## Table of calculated estimated Vickers hardness, Poisson's ratio and Debye temperature for crystals of space group Cm

All values of estimated Vickers hardness, Poisson's ratio and Debye temperature in the table refer to 7 crystals of space group Cm and were computed with UPET at the PET-MAD-S 1.6 level.

| crystal | estimated Vickers hardness (GPa) | Poisson's ratio | elastic Debye temperature (K) |
|---|---|---|---|
| AlIn4Sb3As2 | 3 | 0.30 | 219.9 |
| Al2PN | 11 | 0.27 | 694.8 |
| Al5InAs3P3 | 6 | 0.26 | 396.7 |
| In6SbAs3P2 | 4 | 0.30 | 239.4 |
| Si3Ge3Sn2 | 6 | 0.26 | 322.5 |
| Si11Ge | 8 | 0.24 | 555.1 |
| Al2In3As2P3 | 5 | 0.28 | 319.4 |

The estimated Vickers hardness tends to decrease as the Poisson's ratio increases, so that crystals whose Poisson's ratio is higher mostly show a lower estimated Vickers hardness. Not all pairs follow the trend. For Al2PN, the Poisson's ratio is higher than for Al5InAs3P3 (0.27 against 0.26), while the estimated Vickers hardness of Al2PN (11 GPa) is higher than that of Al5InAs3P3 (6 GPa). For the 4 crystals that contain indium, the mean Poisson's ratio amounts to 0.29, whereas the other crystals have a mean of 0.26. Whether each of these crystals can actually be made cannot be decided from such calculations, and some are known only on paper.